## Calculated maximum shift of a host atom and outward shift of the neighbours of point defects in crystals that contain sulfur

The table below lists the maximum shift of a host atom and outward shift of the neighbours of 10 point defects in crystals that contain sulfur, calculated with PET-OMat-S in UPET 0.3.1.

\begin{tabular}{lrrrr}
\hline
crystal & crystal structure & defect & max. shift of a host atom (Å) & mean outward shift of neighbours (Å) \\
\hline
WMo2Se4S2 & – & Mo vacancy (next to 6 Se), sheet, cell of 26 atoms & 0.05 & -0.026 \\
SnPb3S4 & Cmmm & S vacancy (next to 4 Pb and 2 Sn), cell of 31 atoms & 0.33 & -0.102 \\
SnPb6Se6S & R3m & Pb vacancy (site 3 of 6), cell of 41 atoms & 0.14 & 0.085 \\
CdHgSeS & R3m & Cd-on-Hg antisite, cell of 28 atoms & 0.03 & -0.023 \\
MgCd3SeS3 & R3m & Cd vacancy (next to 1 S and 3 Se), cell of 31 atoms & 0.16 & -0.111 \\
Zn3Cd2SeS4 & R3m & S vacancy (next to 1 Cd and 3 Zn), cell of 29 atoms & 0.79 & 0.004 \\
MgNi4S8 & R-3m & Ni vacancy (site 2 of 2), cell of 25 atoms & 0.12 & 0.022 \\
Pb5TeS4 & I4/m & Te-on-S antisite, cell of 30 atoms & 0.20 & 0.148 \\
Zn3Cd3Se2S4 & P3m1 & Zn vacancy (site 3 of 3), cell of 35 atoms & 0.14 & -0.057 \\
Ge7Te4SeS2 & Cm & Ge vacancy (site 6 of 7), cell of 41 atoms & 0.46 & 0.085 \\
\hline
\end{tabular}

Of the crystals listed, the S vacancy in Zn3Cd2SeS4 has the largest maximum shift of a host atom (0.79 Å) and the Cd-on-Hg antisite in CdHgSeS the smallest (0.03 Å). Sorting by maximum shift of a host atom does not bring the outward shift of the neighbours into any recognisable order.